Calculated Young's modulus and mean nearest-neighbour distance for crystals that contain oxygen

The table lists Young's modulus and mean nearest-neighbour distance for 13 crystals that contain oxygen, calculated with PBEsol in the unnamed plane-wave code.

| crystal | structure | Young's modulus (GPa) | mean nearest-neighbour distance (Å) |
|---|---|---|---|
| Bi2IBrO2 | Pmn2_1 | 43.6 | 2.4990 |
| KLiTa2O6 | Fm-3m | 301.2 | 2.1427 |
| PdPt3TeO3 | Pm | 43.7 | 2.1136 |
| Sr2Ti2O5 | P4/mmm | 203.6 | 2.1092 |
| Y2Hf2O7 | C2/m | 83.0 | 2.0089 |
| SiGeSn6O16 | Immm | 259.4 | 1.9403 |
| AlInO3 | Cm | 139.6 | 1.9012 |
| MgSiO3 | R-3 | 308.3 | 1.8171 |
| SnSiO4 | Pnc2 | 229.4 | 1.7900 |
| Li2CdSiO4 | Pmn2_1 | 104.3 | 1.7864 |
| Al2SiO5 | P-1 | 300.6 | 1.7237 |
| ZrSiO4 | P2 | 32.4 | 1.7129 |
| Ge3CO8 | C2 | 75.3 | 1.6046 |

The mean nearest-neighbour distance of Bi2IBrO2, 2.4990 Å, is the largest in the table. That of Ge3CO8, 1.6046 Å, is the smallest. Sorting by Young's modulus gives no clear trend in mean nearest-neighbour distance.